This table shows the change in volume per atom and distance to the site's neighbours of 11 point defects in crystals that contain silicon. None of the values is measured: all were calculated in GPAW 26.7.0 with PBEsol.

```
crystal,crystal structure,defect,change in volume (%),mean distance to neighbours (Å)
Co2NiRuSi8,P4/mmm,"Ga-doped, cell of 24 atoms",4.2,2.5384
Ti2SiGe,Pmmm,25% Sb,3.9,2.8693
SiGe2Sn,P3m1,25% Bi,2.3,2.7799
Si2Ge2SnC,P3m1,"Sb-doped, cell of 24 atoms",2.1,2.6082
SiGe2,F222,"25% As, −1% biaxial strain in the (110) plane",2.0,2.4188
Si3Ge2,Cm,"In-doped, cell of 30 atoms",1.8,2.5432
Si,C2/m,6.25% Ga,1.1,2.4435
BaSi2,P4_332,6.25% Ga,0.8,2.5111
SiGe3,P3m1,12.5% P,0.2,2.4308
Si3Ge12Sn,Pm,"Al-doped, cell of 32 atoms",0.1,2.5030
Si4Ge3,Imm2,"P-doped, cell of 28 atoms",-0.7,2.3412
```

Crystals with a larger distance to the site's neighbours tend to have a larger change in volume per atom as well. An exception is BaSi2 with 6.25% Ga. Its distance to the site's neighbours (2.5111 Å) is larger than that of SiGe2 with 25% As (2.4188 Å), while its change in volume per atom (0.8 %) is smaller than that of SiGe2 with 25% As (2.0 %). A similar distance to the site's neighbours does not mean a similar change in volume per atom. Ga-doped Co2NiRuSi8 (2.5384 Å) and In-doped Si3Ge2 (2.5432 Å) show this, with changes in volume per atom of 4.2 % and 1.8 %.